## Crystals that contain tin: formation energy, minimum direct gap, effective hole mass and longitudinal speed of sound

Formation energy, minimum direct gap, effective hole mass and longitudinal speed of sound, calculated with LDA in SIESTA, for 7 crystals that contain tin. Values are below.

| crystal | structure | formation energy (eV/atom) | minimum direct gap (eV) | hole mass (mₑ) | longitudinal speed of sound (km/s) |
|---|---|---|---|---|---|
| Sr2ZrSnO6 | C2/m | −3.241 | 3.837 | 2.1 | 6.67 |
| Ba2ZrSnO6 | P4/mmm | −3.239 | 2.451 | 1.3 | 6.71 |
| ZnSnO3 | R32 | −1.942 | 1.273 | 1.6 | 6.26 |
| CdSn5O6 | Cm | −1.530 | 1.241 | 1.1 | 3.60 |
| Tl4SnS4 | P-43m | −0.408 | 1.005 | 0.4 | 2.61 |
| Zn2SiSnP4 | I-4 | −0.222 | 1.429 | 0.2 | 6.08 |
| Si5Sn3 | P-43m | 0.136 | 0.545 | 0.2 | 5.57 |

Most crystals here follow one pattern. The larger the minimum direct gap, the higher the longitudinal speed of sound. A few break it. Not all pairs follow. For Sr2ZrSnO6, minimum direct gap is 3.837 eV and longitudinal speed of sound is 6.67 km/s. For Ba2ZrSnO6, minimum direct gap is 2.451 eV and longitudinal speed of sound is 6.71 km/s. So the larger minimum direct gap comes with the lower longitudinal speed of sound here. Longitudinal speed of sound runs from 2.61 km/s for Tl4SnS4 up to 6.71 km/s for Ba2ZrSnO6.